# Density of states near the Fermi level, surface energy and mean nearest-neighbour distance of films that contain hafnium

This table contains calculated values of the density of states near the Fermi level, surface energy and mean nearest-neighbour distance for 13 films that contain hafnium. The calculations were made with PBEsol in VASP.

| crystal | crystal structure | film | DOS within 0.2 eV of the Fermi level (states/eV per atom) | surface energy (J/m²) | mean nearest-neighbour distance (Å) |
|---|---|---|---|---|---|
| ScHf5(10-10) | P-62m | 4.8 Å | 1.4 | 2.108 | 2.9405 |
| CaHfZnIr(110) | F-43m | 7.0 Å | 0.6 | 1.051 | 2.7280 |
| HfMoSi(100) | Pnma | 3.5 Å | 0.9 | 2.924 | 2.5427 |
| Hf4NbC5(110) | I4/mmm | 6.9 Å | 0.2 | 1.882 | 2.2273 |
| ZrHf3CN(010) | Amm2 | 15.1 Å | 0.6 | 2.284 | 2.2189 |
| Hf3C2N(110) | I4/mmm | 9.1 Å | 0.2 | 1.835 | 2.2144 |
| Hf2SiC(100) | Imm2 | 4.6 Å | 0.8 | 2.059 | 2.1709 |
| Hf2TiC3(10-10) | P-3m1 | 11.1 Å | 0.4 | 4.160 | 2.1404 |
| HfTaCN(11-20) | R3m | 6.3 Å | 0.4 | 3.295 | 2.1052 |
| HfNb2CN2(10-10) | P-3m1 | 8.2 Å | 0.4 | 2.653 | 2.0844 |
| HfTiC(11-20) | R3m | 4.8 Å | 1.1 | 2.999 | 2.0740 |
| HfNbCN(11-20) | P3m1 | 4.6 Å | 0.8 | 3.348 | 2.0580 |
| HfTa2C3(10-10) | P-3m1 | 5.5 Å | 0.6 | 4.099 | 2.0365 |

Crystals with a higher surface energy tend to have a smaller mean nearest-neighbour distance. HfMoSi(100) does not follow this tendency. Compared with Hf2SiC(100), it has the higher surface energy (2.924 J/m² against 2.059 J/m²), but the larger mean nearest-neighbour distance (2.5427 Å against 2.1709 Å). For the 10 crystals that contain carbon, the surface energy averages 2.861 J/m². The remaining crystals average 2.028 J/m².